**Survey of formation energies across crystals of space group C2/m**

For 13 crystals of space group C2/m, the formation energies were calculated with PBEsol using GPAW 26.7.0, and the results are collected in the table below. Mean atomic masses are included for reference. They are fixed by the composition and do not come from the calculations.

```
crystal,formation energy (eV/atom),mean atomic mass (u)
In2CuSn,0.09,103
Co3Pd,0.07,71
Cu5Au2,0.01,102
TaW6,-0.06,183
Zn13Co,-0.06,65
AlCuAg,-0.07,66
Hf2TiMoC4,-0.73,69
Sc3AlIn2N6,-1.13,40
ZrHfTi4N6,-1.87,45
ZrHf4TiN6,-1.89,78
MgZnO2,-2.07,30
Mg5ZnO6,-2.54,24
Sr3PbF8,-3.54,52
```

The formation energy and the mean atomic mass broadly rise together: entries whose formation energy is higher mostly have a mean atomic mass that is higher too. One departure from the trend involves Zn13Co and ZrHf4TiN6. The formation energy is -0.06 eV/atom for Zn13Co and -1.89 eV/atom for ZrHf4TiN6, whereas the mean atomic mass is 65 u and 78 u respectively, so the mean atomic mass of Zn13Co is lower despite its higher formation energy. The comparison of Co3Pd with TaW6 gives a further counter-example. The formation energy of Co3Pd is higher (0.07 eV/atom versus -0.06 eV/atom), yet its mean atomic mass is lower, at 71 u as opposed to 183 u. If the table is divided according to whether the crystals contain copper, the 3 that do have a mean formation energy of 0.01 eV/atom and the rest -1.38 eV/atom. Of the crystals listed, In2CuSn has the highest formation energy, at 0.09 eV/atom, and Sr3PbF8 the lowest formation energy, at -3.54 eV/atom.